# Table of band gap and maximum zone-centre phonon frequency without LO shift for crystals that contain strontium

Table 1 lists the band gap and maximum zone-centre phonon frequency without LO shift of 12 crystals that contain strontium. I calculated all values with LDA in SIESTA 5.4.2.

| crystal | band gap (eV) | max. phonon at Γ, no LO shift (cm⁻¹) |
|---|---|---|
| Sr2HfSnO6 (I4/m) | 4.21 | 817 |
| SrO (rock salt) | 3.09 | 232 |
| SrSe2 (I4/mmm) | 0.17 | 242 |
| Sr2ZrSnO6 (I4/m) | 4.01 | 803 |
| Sr2TiIrO6 (P4/mmm) | 0.00 | 829 |
| SrF2 (fluorite) | 6.88 | 306 |
| Sr2SnPbO6 (I4/m) | 0.82 | 699 |
| SrCu2O3 (Cmmm) | 0.00 | 624 |
| SrAl4 (I4/mmm) | 0.00 | 388 |
| SrRh2 (cubic Laves) | 0.00 | 248 |
| BaSrNb2O6 (P4/mmm) | 0.00 | 691 |
| Sr2HfPbO6 (C2/m) | 2.07 | 751 |

Across this set, the band gap does not follow the maximum zone-centre phonon frequency without LO shift in any clear way. I find a mean maximum zone-centre phonon frequency without LO shift of 681 cm⁻¹ for the 8 crystals that contain oxygen, and of 296 cm⁻¹ for the rest. With maximum zone-centre phonon frequencies without LO shift of 817 cm⁻¹ and 829 cm⁻¹, Sr2HfSnO6 and Sr2TiIrO6 are almost alike in this respect. Their band gaps, however, are distinctly different: 4.21 eV and 0.00 eV. The calculations do not indicate which of these crystals can be synthesized, and some of them are purely hypothetical.